Crystals that contain gold: calculated density of states near the Fermi level and mean nearest-neighbour distance

For 9 crystals that contain gold I calculated the density of states near the Fermi level and mean nearest-neighbour distance with MS-PBEl in VASP. The results are in the table that follows.

| crystal | structure | DOS within 0.2 eV of the Fermi level (states/eV per atom) | mean nearest-neighbour distance (Å) |
|---|---|---|---|
| LaAuO3 | cubic perovskite | 0.149 | 2.2444 |
| Au5Sn | R32 | 0.264 | 2.8980 |
| InAu3 | Pmm2 | 0.276 | 2.8664 |
| NbAu2 | P6/mmm | 0.301 | 2.6906 |
| AgAu3 | Pmm2 | 0.305 | 2.8270 |
| CuAu3 | Pmm2 | 0.318 | 2.7647 |
| In4AuPd | P4/mmm | 0.321 | 2.7834 |
| Au3Pd | Pmm2 | 0.343 | 2.8055 |
| In3Au2 | P-3m1 | 0.360 | 2.8087 |

There is no consistent pattern linking mean nearest-neighbour distance to density of states near the Fermi level among these entries. In3Au2 has the highest density of states near the Fermi level in the table, at 0.360 states/eV per atom, and LaAuO3 the lowest density of states near the Fermi level, at 0.149 states/eV per atom.